**Table of bulk modulus and shear modulus for crystals that contain nitrogen**

This table contains 12 crystals that contain nitrogen. Their bulk modulus and shear modulus were not taken from experiment but calculated with MACE-MPA-0 in MACE 0.3.16.

```
crystal	structure	bulk modulus (GPa)	shear modulus (GPa)
Th2CoN3	Immm	185.00	79
ZrHf6TaN8	Fmm2	271.92	149
Zr3HfTi2N6	Amm2	264.98	128
Hf5WN6	P4/mmm	301.55	115
AlGa3In4N8	Pm	122.52	64
W2MoN3	I4/mmm	397.51	89
AlGaInN3	Cmc2_1	150.02	82
Ta2NbN3	Amm2	411.25	171
AlWN2	P3m1	229.14	74
TiCrN2	P4/mmm	209.61	87
Nb3CN2	Amm2	272.51	85
Ti12AlIn3N4	Im-3m	127.62	78
```

A tendency is seen for the bulk modulus to be higher where the shear modulus is higher. One deviation is found for ZrHf6TaN8 and W2MoN3. The shear modulus is 149 GPa for ZrHf6TaN8 and 89 GPa for W2MoN3, while the bulk modulus is 271.92 GPa and 397.51 GPa, so the bulk modulus of ZrHf6TaN8 is lower despite its higher shear modulus. The highest bulk modulus in the table is found for Ta2NbN3 (411.25 GPa), the lowest for AlGa3In4N8 (122.52 GPa).